Calculated values of the minimum direct gap and density are reported for 16 crystals of space group R-3. Quantum ESPRESSO 7.5 was used throughout, with PBE as the method. No calculation is involved in the mean atomic mass, which is fixed by the formula of each compound.

| crystal | minimum direct gap (eV) | mean atomic mass (u) | density (g/cm³) |
|---|---|---|---|
| LiPF6 | 7.619 | 19.0 | 2.656 |
| CaSnF6 | 5.386 | 34.1 | 2.959 |
| RbAuC2N2 | 3.354 | 55.7 | 3.393 |
| KSbN2O8 | 2.252 | 26.4 | 3.550 |
| MgSnB2O6 | 3.680 | 26.1 | 4.374 |
| GaInS3 | 0.474 | 56.1 | 4.506 |
| Al3GaO6 | 4.731 | 24.7 | 4.521 |
| BaSnB2O6 | 3.862 | 37.4 | 4.684 |
| TiVO3 | 0.487 | 29.4 | 4.743 |
| Al3InO6 | 3.679 | 29.2 | 4.955 |
| Y6MoO12 | 2.398 | 43.2 | 5.250 |
| La2ScAlO6 | 4.423 | 44.6 | 6.002 |
| Ba2LaTaO6 | 3.773 | 69.1 | 6.936 |
| La2ZnNiO6 | 1.026 | 49.8 | 6.950 |
| La2SnPbO6 | 2.982 | 70.0 | 7.022 |
| Hf8O13 | 0.948 | 77.9 | 9.014 |

A higher mean atomic mass is generally accompanied by a higher density, although the trend is not strict. An exception is found for RbAuC2N2 and Al3InO6. The mean atomic mass of RbAuC2N2 is higher (55.7 u against 29.2 u), yet its density is lower (3.393 g/cm³ against 4.955 g/cm³). Since the density is the mean atomic mass divided by the volume per atom, the heavier atoms of RbAuC2N2 are compensated by the room they occupy. With a volume per atom of 27.3 Å³ against 9.8 Å³ for Al3InO6, RbAuC2N2 is therefore the less dense of the two. The mean density amounts to 5.667 g/cm³ for the 12 crystals that contain oxygen and to 3.378 g/cm³ for the others. Among the crystals considered, Hf8O13 has the highest density, at 9.014 g/cm³, while the lowest density, 2.656 g/cm³, is obtained for LiPF6.